The table below lists the substitution energy, change in volume per atom, distance to the site's neighbours and density of states near the Fermi level of 6 point defects in crystals that contain indium, calculated with PBE in Quantum ESPRESSO.

```
crystal  crystal structure                      defect  substitution energy (eV)  change in volume (%)  mean distance to neighbours (Å)  DOS within 0.4 eV of the Fermi level (states/eV per atom)
Ca4InBi               P4mm  Na-doped, cell of 24 atoms                     0.608                  0.23                           3.8413                                                      0.625
LaIn3           Cu3Au type  Ca-doped, cell of 32 atoms                     0.808                 -0.29                           3.3621                                                      0.480
In                     fcc  Sb-doped, cell of 27 atoms                     0.045                  0.30                           3.3721                                                      0.456
CaIn2             P6_3/mmc  Sr-doped, cell of 36 atoms                    -0.035                  0.85                           3.5798                                                      0.205
LaIn5Ir             P4/mmm  Hg-doped, cell of 28 atoms                     0.055                 -0.18                           3.3426                                                      0.370
In4CuAg               I422  Mg-doped, cell of 24 atoms                     0.032                  0.94                           2.9359                                                      0.384
```

- The change in volume per atom was largest for Mg-doped In4CuAg (0.94 %) and smallest for Ca-doped LaIn3 (-0.29 %).
- On the whole, the change in volume per atom tended to be smaller where the substitution energy was higher.
- An exception to this was found in Na-doped Ca4InBi compared with Hg-doped LaIn5Ir: 0.608 eV against 0.055 eV for the substitution energy, which is higher for Na-doped Ca4InBi, but 0.23 % against -0.18 % for the change in volume per atom, which is larger for Na-doped Ca4InBi.

Defect energies are for neutral defects, with atoms exchanged with the pure elements.